Computed band gaps of crystals of four elements

We calculated band gaps for 15 crystals of four elements with AM05+U in VASP 6.6.1, and the results are collected in the table below. We did not relax the structures in this step. That had already been done with r2SCAN. The mean atomic mass in the table is not a calculated result. It follows directly from the formula.

| crystal | structure | mean atomic mass (u) | band gap (eV) |
|---|---|---|---|
| CaMgC2O6 | R-3 | 18 | 5.07 |
| CaMnC2O6 | R-3 | 22 | 3.85 |
| CaZnC2O6 | R-3 | 23 | 4.19 |
| ZrTiAl4O10 | Amm2 | 25 | 3.57 |
| Li3Fe3PdO8 | R-3m | 28 | 1.26 |
| Ti2AlCuO6 | R3 | 28 | 2.17 |
| Mg4ZnNi3O8 | P-6m2 | 29 | 1.75 |
| Mg2ZnNiO4 | Pm | 30 | 1.47 |
| Mg4Zn3NiO8 | P3m1 | 30 | 1.82 |
| Ti2FeNiO6 | R3 | 31 | 1.37 |
| CaHgC2O6 | R-3 | 36 | 2.08 |
| La3Al2FeO9 | Cmmm | 45 | 1.50 |
| Ba2NbFeO6 | P4/mmm | 52 | 0.00 |
| VCuBr2F | P2/m | 59 | 0.94 |
| Zn3Cd2Se2S3 | R3m | 68 | 1.44 |

The largest band gap in the table belongs to CaMgC2O6, at 5.07 eV, and the smallest to Ba2NbFeO6, at 0.00 eV. Sorting by mean atomic mass mostly sorts by band gap in reverse: crystals with a higher mean atomic mass generally show a smaller band gap. The trend breaks for CaHgC2O6 and Li3Fe3PdO8. With 36 u against 28 u, the mean atomic mass of CaHgC2O6 is higher, while its band gap of 2.08 eV is larger than the 1.26 eV of Li3Fe3PdO8. If we split the table, the 4 crystals that contain calcium come to 3.80 eV on average for band gap, and the remaining ones to 1.57 eV.